### Computed minimum optical phonon frequency and formation energy for a set of crystals of space group P-6m2

The table below lists the minimum optical phonon frequency and formation energy of 9 crystals of space group P-6m2. All values were calculated with MACE-MPA-0 in MACE 0.3.16.

\begin{tabular}{lrr}
\hline
crystal & min. optical phonon at Γ (cm⁻¹) & formation energy (eV/atom) \\
\hline
In4Ni7Au & -66.17 & 0.02 \\
In2CdSiO6 & -174.33 & -1.67 \\
EuAlGe & -41.61 & -0.56 \\
Al3Cu3Ir2 & -37.14 & -0.35 \\
ZnGa2SnO6 & -48.98 & -1.52 \\
SrAlGe & -30.21 & -0.47 \\
In6GeS & -47.83 & 0.06 \\
Pt4SiGe & -161.51 & -0.35 \\
Na6CO & -91.80 & 0.10 \\
\hline
\end{tabular}

The highest minimum optical phonon frequency in the table belongs to SrAlGe (-30.21 cm⁻¹), and the lowest to In2CdSiO6 (-174.33 cm⁻¹). In this table, the formation energy and the minimum optical phonon frequency show no clear relation to each other. Taken together, the 3 crystals in the table that contain aluminium have a mean minimum optical phonon frequency of -36.32 cm⁻¹. For the other crystals, the mean is -98.44 cm⁻¹.

The phonon table lists imaginary frequencies as negative numbers. Any negative value therefore indicates that the structure, as it stands, is not stable.